### Crystals that contain sulfur: elastic constant C44 and density of states near the Fermi level

Here 6 crystals that contain sulfur are compared by their elastic constant C44 and density of states near the Fermi level, each value calculated with rVV10 as implemented in VASP 6.6.1.

```json
[
  {"crystal": "CdSnS2", "structure": "P4/mmm", "C44 (GPa)": 22, "DOS within 0.2 eV of the Fermi level (states/eV per atom)": 0.2},
  {"crystal": "CdPbS2", "structure": "P4/mmm", "C44 (GPa)": 21, "DOS within 0.2 eV of the Fermi level (states/eV per atom)": 0.1},
  {"crystal": "ZrWTe2S2", "structure": "P-6m2", "C44 (GPa)": 12, "DOS within 0.2 eV of the Fermi level (states/eV per atom)": 0.6},
  {"crystal": "NbWS4", "structure": "P-6m2", "C44 (GPa)": 9, "DOS within 0.2 eV of the Fermi level (states/eV per atom)": 0.5},
  {"crystal": "TaSbS4", "structure": "P-6m2", "C44 (GPa)": 4, "DOS within 0.2 eV of the Fermi level (states/eV per atom)": 0.6},
  {"crystal": "NbSbS4", "structure": "P-6m2", "C44 (GPa)": 3, "DOS within 0.2 eV of the Fermi level (states/eV per atom)": 0.7}
]
```

The elastic constant C44 ranges from 3 GPa for NbSbS4 up to 22 GPa for CdSnS2. Elastic constant C44 and density of states near the Fermi level tend to move in opposite directions here, a higher elastic constant C44 mostly coming with a lower density of states near the Fermi level. Against the tendency, CdSnS2 combines a higher elastic constant C44 than CdPbS2 (22 GPa against 21 GPa) with a density of states near the Fermi level that is higher (0.2 states/eV per atom against 0.1 states/eV per atom).